Comparing crystals that contain cadmium by band gaps

For 9 crystals that contain cadmium we calculated the band gaps with PBE+rVV10L in VASP, and the results are in the table below. All geometries were relaxed with PBEsol beforehand. The mean atomic mass is not a calculated result. It follows directly from the formula.

| crystal | structure | mean atomic mass (u) | band gap (eV) |
|---|---|---|---|
| HgCdSe2 | R3m | 117.7 | 0.000 |
| HgCdTe2 | R3m | 142.1 | 0.000 |
| Sr3Al6InCd2Sb3 | P31m | 75.3 | 0.000 |
| Zn5Cd2Ni5 | P-3m1 | 70.4 | 0.000 |
| Cd4TeSe2S | Pm | 95.9 | 0.405 |
| BeCd5Se3S3 | P3m1 | 75.3 | 0.645 |
| RbYCdAs2 | Cmc2_1 | 87.3 | 0.812 |
| ZnCdTe2 | P-4m2 | 108.2 | 0.909 |
| Mg3ZnCd4Te8 | I-4m2 | 100.5 | 1.250 |

Crystals that contain zinc (3 of them) have a mean band gap of 0.720 eV, compared with 0.310 eV for the others. The band gap and the mean atomic mass show no obvious trend against each other in this set.